For this numerical experiment the density and mean nearest-neighbour distance of 12 crystals of space group Ia-3 were calculated with PET-OMat-S, using UPET, and the results are collected in the following table. No calculation was needed for the mean atomic mass, which is obtained directly from the chemical formula.

```
crystal  density (g/cm³)  mean atomic mass (u)  mean nearest-neighbour distance (Å)
Sn                 5.990                 118.7                                2.896
Cd3P2              5.426                  79.8                                2.584
Ge                 5.532                  72.6                                2.485
Zn3As2             5.431                  69.2                                2.491
In2O3              6.755                  55.5                                2.170
Zn3P2              4.553                  51.6                                2.381
Ga2O3              5.967                  37.5                                1.970
V2O3               4.535                  30.0                                2.020
Si                 2.532                  28.1                                2.342
Mg3P2              2.043                  27.0                                2.548
Al2O3              3.743                  20.4                                1.877
C                  3.540                  12.0                                1.466
```

At the upper end of the mean nearest-neighbour distance values stands Sn with 2.896 Å, and at the lower end stands C with 1.466 Å. As a rule, though not without exceptions, the crystals with a larger mean nearest-neighbour distance are also those with a higher mean atomic mass.

An exception to the trend appears when Mg3P2 is compared with In2O3. The mean nearest-neighbour distance of Mg3P2, 2.548 Å, is larger than that of In2O3, 2.170 Å, and still its mean atomic mass is lower, 27.0 u against 55.5 u. The mean nearest-neighbour distance increases steadily along Al2O3 1.877 Å, Ga2O3 1.970 Å, In2O3 2.170 Å, a series in which one element descends through its group while the rest of the formula is kept.